### Point defects in crystals that contain oxygen: change in volume per atom and distance to the site's neighbours

The table holds 9 point defects in crystals that contain oxygen with their change in volume per atom and distance to the site's neighbours, all calculated with RPBE using SIESTA.

| crystal | crystal structure | defect | change in volume (%) | mean distance to neighbours (Å) |
|---|---|---|---|---|
| Ba2SrPbO | P4/mmm | 25% Zr, +3.6% biaxial strain in the (001) plane | −1.6 | 2.0797 |
| CrO2 | rutile | 12.5% Fe | −0.5 | 1.9218 |
| Ba2Zr7O16 | R-3 | Hf-doped, cell of 25 atoms | −0.3 | 2.1297 |
| Cu2S3O12 | R-3 | Zn-doped, cell of 34 atoms | 0.0 | 2.1439 |
| BaSnO3 | cubic perovskite | 12.5% K | 0.0 | 3.0800 |
| SnO2 | P4_2/mnm | Sb-doped, cell of 24 atoms | 1.7 | 2.1253 |
| Zr3HfO8 | Pmm2 | Sb-doped, cell of 24 atoms | 2.3 | 2.1726 |
| Na6PbO5 | I4mm | 16.7% Cd | 5.6 | 2.2485 |
| LiAuO | I4/mmm | 12.5% Pb | 7.1 | 2.6161 |

Of all rows, BaSnO3 with 12.5% K shows the largest distance to the site's neighbours, at 3.0800 Å. The smallest distance to the site's neighbours belongs to CrO2 with 12.5% Fe, at 1.9218 Å. The distance to the site's neighbours and the change in volume per atom tend to rise together in this table, although a few rows break the pattern. One exception is BaSnO3 with 12.5% K: its distance to the site's neighbours is larger than that of Sb-doped Zr3HfO8 (3.0800 Å against 2.1726 Å), yet its change in volume per atom is smaller (0.0 % against 2.3 %).